This table collects calculated distance to the site's neighbours and change in volume per atom for 12 point defects in crystals that contain hafnium. All values come from PBE+D3(BJ) calculations carried out in GPAW.

| crystal | crystal structure | defect | mean distance to neighbours (Å) | change in volume (%) |
|---|---|---|---|---|
| ZrHf2SnS8 | P2/m | Bi-doped, cell of 24 atoms | 2.69 | 2.1 |
| HfWTe2S2 | P-6m2 | Bi-doped, cell of 24 atoms | 3.30 | 0.9 |
| ZrHfSnSe6 | P3m1 | Te-doped, cell of 36 atoms | 2.87 | 0.9 |
| Hf5Se2S8 | P-3m1 | I-doped, cell of 45 atoms | 2.95 | 0.9 |
| HfTi4Se10 | P-3m1 | 10% Sb | 2.89 | 0.7 |
| ZrHf2S6 | P-3m1 | Se-doped, cell of 36 atoms | 2.67 | 0.6 |
| Hf2TeSe2S | P3m1 | Cl-doped, +1.2% biaxial strain in the (0001) plane, cell of 24 atoms | 2.70 | 0.2 |
| HfSnSeS3 | P3m1 | Cl-doped, cell of 24 atoms | 2.66 | -0.4 |
| Hf2Se3S | P3m1 | As-doped, cell of 24 atoms | 2.65 | -0.8 |
| ZrHfSeS3 | P3m1 | As-doped, cell of 24 atoms | 2.69 | -1.2 |
| ZrHfSe3S | P3m1 | As-doped, cell of 24 atoms | 2.66 | -1.5 |
| HfSe2 | CdI2 type | 25% P, −3% biaxial strain in the (0001) plane | 2.59 | -3.5 |

There is a general tendency for the distance to the site's neighbours to be larger in crystals with a larger change in volume per atom. One exception is Bi-doped ZrHf2SnS8: its change in volume per atom of 2.1 % is larger than the 0.7 % of HfTi4Se10 with 10% Sb, but its distance to the site's neighbours, 2.69 Å, is smaller than that of HfTi4Se10 with 10% Sb, 2.89 Å. The distance to the site's neighbours is largest for Bi-doped HfWTe2S2 and smallest for HfSe2 with 25% P, the two values being 3.30 Å and 2.59 Å.